### Results for sheets that contain bismuth: band gap and mean nearest-neighbour distance

For 9 sheets that contain bismuth, the table reports the band gap and mean nearest-neighbour distance as calculated with r2SCAN in VASP.

```
crystal       band gap (eV)  mean nearest-neighbour distance (Å)
ScGeBiS4                1.5                                2.645
Tl2Pt4Bi3Cl3            1.6                                2.650
Tl2Pt4Bi3Br3            1.5                                2.714
GeBiAsSe4               0.2                                2.715
Tl2Pt4Bi3I3             1.4                                2.761
GeBi2Se4                0.2                                2.820
NiBi2Te4                0.0                                2.897
GeBi2Te2Se2             0.9                                2.913
CuSnBi4Te8              0.0                                2.956
```

As a rule, the band gap is smaller where the mean nearest-neighbour distance is larger, with some exceptions. Compared with GeBiAsSe4, GeBi2Te2Se2 has a larger mean nearest-neighbour distance (2.913 Å against 2.715 Å) and still a band gap that is larger (0.9 eV against 0.2 eV). Averaged over the 3 crystals that contain thallium, the band gap is 1.5 eV. The remaining crystals average 0.5 eV.